This table holds the formation energy and volume per atom of 14 crystals of space group R3m. The numbers come from PET-MAD-S 1.6 calculations run in UPET. Note the difference: the mean atomic mass is not computed. It is fixed by the formula.

```
crystal          mean atomic mass (u)  formation energy (eV/atom)  volume per atom (Å³)
Al3In2As3P2                        60                      -0.516                  24.0
Cs3RbLi2In2Br12                    84                      -1.744                  32.7
HfSi2N4                            42                      -1.117                  10.1
CdCu4S5                            53                      -0.343                  18.6
Si4GeSn3                           68                       0.174                  25.6
TaMoCN                             76                      -0.597                  10.8
AlGa4P5                            46                      -0.566                  20.3
Mg2AsI                             63                      -0.816                  31.9
Sc4In3N7                           44                      -1.241                  11.8
Cs3RbLi2In2F12                     48                      -3.029                  16.6
Al3Ga2SbAs4                        64                      -0.486                  24.0
Cs3RbLi2In2Cl12                    58                      -1.969                  27.9
Rb3KZnP2                           60                      -0.509                  37.2
ZrHfAl4C5                          40                      -0.561                  11.9
```

Plot mean atomic mass against formation energy for these crystals. The points show no clear pattern. The mean formation energy is -2.247 eV/atom for the 3 crystals that contain lithium. It is -0.598 eV/atom for the remaining crystals. Cs3RbLi2In2F12 has the lowest formation energy of all entries. Si4GeSn3 has the highest formation energy. Down one group, with all else fixed: Cs3RbLi2In2F12 -3.029 eV/atom, Cs3RbLi2In2Cl12 -1.969 eV/atom, Cs3RbLi2In2Br12 -1.744 eV/atom. The formation energy increases at each step.